The table below lists the density of states near the Fermi level and volume per atom of 7 crystals that contain molybdenum, calculated at the rev-vdW-DF2 level with VASP 6.6.1.

```
crystal	structure	DOS within 0.2 eV of the Fermi level (states/eV per atom)	volume per atom (Å³)
ZrMoTe4	P2/m	0.71	26.7
MoSn2Te6	C2/m	0.63	29.5
ReMoSe4	R3m	0.62	20.4
ZrMoSe4	P2/m	0.62	22.0
ReMoTe2Se2	P-6m2	0.49	23.1
VWMoS6	Cm	0.38	17.4
MoSeO6	Amm2	0.25	13.0
```

Across the table, the density of states near the Fermi level generally follows the volume per atom: where the volume per atom is larger, the density of states near the Fermi level is usually higher too. Not all pairs follow the trend. For ReMoTe2Se2, the volume per atom is larger than for ReMoSe4 (23.1 Å³ against 20.4 Å³), while the density of states near the Fermi level of ReMoTe2Se2 (0.49 states/eV per atom) is lower than that of ReMoSe4 (0.62 states/eV per atom). Among the crystals in the table, MoSn2Te6 has the largest volume per atom (29.5 Å³), whereas MoSeO6 has the smallest (13.0 Å³).